# Calculated outward shift of the neighbours, defect formation energy and maximum shift of a host atom for point defects in crystals that contain bismuth

Calculations with PBE in VASP 6.6.1 gave the outward shift of the neighbours, defect formation energy and maximum shift of a host atom of the 9 point defects in crystals that contain bismuth listed here.

| crystal | crystal structure | defect | mean outward shift of neighbours (Å) | defect formation energy (eV) | max. shift of a host atom (Å) |
|---|---|---|---|---|---|
| BiSb3Te3Se3 | P1 | Sb-on-Te antisite (next to 3 Sb), cell of 30 atoms | -0.12 | 0.720 | 0.19 |
| Bi2SeO2 | I4/mmm | Bi vacancy, cell of 24 atoms | 0.18 | 4.094 | 0.18 |
| Sc2FeBiO6 | R3 | Bi-on-Sc antisite (site 1 of 2), cell of 40 atoms | 0.17 | 6.529 | 0.27 |
| SnBiSbTe4 | – | Te-on-Bi antisite, sheet, cell of 28 atoms | 0.09 | 1.286 | 0.28 |
| Rb2Mg2BiSb | P4mm | Sb-on-Bi antisite, cell of 24 atoms | -0.01 | -0.313 | 0.03 |
| La2BiO2 | I4/mmm | La vacancy, cell of 24 atoms | 0.18 | 6.527 | 0.45 |
| GaIn2BiO6 | R3 | Bi-on-In antisite (site 1 of 2), cell of 30 atoms | 0.14 | 1.162 | 0.17 |
| AlInBiSb | R3m | In-on-Sb antisite, cell of 28 atoms | -0.01 | 1.540 | 0.12 |
| BiSbTe2Se | – | Bi-on-Se antisite, sheet, cell of 20 atoms | 0.08 | 1.851 | 0.19 |

The mean outward shift of the neighbours was 0.17 Å for the 4 crystals that contain oxygen, and 0.01 Å for the rest. As a tendency, the outward shift of the neighbours was larger for crystals with a higher defect formation energy. The In-on-Sb antisite in AlInBiSb was an exception when compared with the Bi-on-In antisite in GaIn2BiO6. Its defect formation energy was higher, 1.540 eV against 1.162 eV, and yet its outward shift of the neighbours was smaller, -0.01 Å against 0.14 Å. All defects were treated as neutral. Their energies referred to atoms exchanged with the pure elements.